## Computed elastic constant C11 and longitudinal speed of sound of crystals of four elements

We calculated the elastic constant C11 and longitudinal speed of sound of 10 crystals of four elements with HISS in the unnamed plane-wave code, and the table collects the results.

| crystal | C11 (GPa) | longitudinal speed of sound (km/s) |
|---|---|---|
| Mg2GaAgTe4 (I-42m) | 56 | 3.647 |
| Zn2AlAgTe4 (I-42m) | 70 | 3.844 |
| MgAg2SiSe4 (I-42m) | 69 | 3.989 |
| MgCu2SiSe4 (I-42m) | 91 | 4.645 |
| HfMnIrGe (F-43m) | 377 | 5.287 |
| HfTa2SiC4 (P3m1) | 333 | 5.652 |
| ZrMnIrGe (F-43m) | 363 | 5.713 |
| TiMnIrGe (F-43m) | 432 | 6.255 |
| Ca6SiGeO2 (P4/mmm) | 144 | 6.926 |
| Ti2SiGeO8 (I-4m2) | 408 | 9.200 |

Crystals with a higher longitudinal speed of sound mostly have a higher elastic constant C11 as well. Ca6SiGeO2 and HfMnIrGe go against this tendency: Ca6SiGeO2 has the higher longitudinal speed of sound (6.926 km/s against 5.287 km/s), yet its elastic constant C11, 144 GPa, is lower than that of HfMnIrGe, 377 GPa. The longitudinal speed of sound ranges from 3.647 km/s for Mg2GaAgTe4 to 9.200 km/s for Ti2SiGeO8.